Crystals of four elements: volume per atom and net spin moment per atom

PBE calculations in VASP 6.6.1 supplied the volume per atom and net spin moment per atom of the 10 crystals of four elements in the following table.

```
crystal       structure  volume per atom (Å³)  net moment per atom (μB)
Ca2Ni4Cu2P5      I4/mmm                  14.2                      0.00
Zr2InMo2Te8        Imm2                  29.0                      0.04
K6NiBi3Sb2         Pmmn                  40.1                      0.00
Mn4Co4Si3Ge          Pm                  12.2                      1.18
Y2ZrNi4Si6       I4/mmm                  16.2                      0.00
Hf6V3W4P       P6_3/mmc                  18.5                      0.25
La2ZnMo3O10       I-4m2                  13.1                      0.09
CoNiCuPd           Pmm2                  12.4                      0.64
CrCo10Cu4Sn5       R-3m                  13.2                      0.23
MnFeNi5Pd          Amm2                  11.9                      1.22
```

Of the crystals in the table, K6NiBi3Sb2 has the largest volume per atom, at 40.1 Å³, and MnFeNi5Pd the smallest, at 11.9 Å³. On the whole, the volume per atom is smaller where the net spin moment per atom is larger. The tendency fails for Zr2InMo2Te8 relative to Ca2Ni4Cu2P5: the net spin moment per atom is larger for Zr2InMo2Te8 (0.04 μB, as against 0.00 μB), whereas the volume per atom is larger (29.0 Å³, as against 14.2 Å³). The same holds for Hf6V3W4P relative to La2ZnMo3O10. Its net spin moment per atom is larger (0.25 μB against 0.09 μB), while its volume per atom is larger (18.5 Å³ against 13.1 Å³). Calculations of this kind do not show whether all of these crystals can be made, and some of them exist only on paper.